# Calculated electron affinity, ionisation energy and minimum direct gap for a set of films with (100) faces

For 7 films with (100) faces, the electron affinity, ionisation energy and minimum direct gap were computed with HISS in the unnamed plane-wave code. The table shows them. The structures used here were relaxed beforehand with r2SCAN.

```
crystal           crystal structure    film  electron affinity (eV)  ionisation energy (eV)  minimum direct gap (eV)
V2O5(100)                      Pmmn   7.1 Å                   5.334                     9.5                    4.289
Ag2S3(100)                     Fdd2  15.0 Å                   4.022                     6.2                    2.263
FeAsSe(100)                  P2_1/c  10.7 Å                   4.269                     5.7                    1.472
MgNb2S4(100)                   Pnnm   5.7 Å                   3.699                     4.5                    0.796
BaSrCa2Sb2O(100)               I4mm   9.6 Å                   2.091                     2.8                    0.705
CaPdBN(100)                  P4/nmm  13.1 Å                   2.936                     3.3                    0.506
RhP2(100)                    P2_1/c  10.6 Å                   5.378                     5.8                    0.425
```

As a tendency, a higher ionisation energy goes with a larger electron affinity. Compare V2O5(100) with RhP2(100): ionisation energy 9.5 eV against 5.8 eV, electron affinity 5.334 eV against 5.378 eV. The ionisation energy of V2O5(100) is higher, and still its electron affinity is smaller.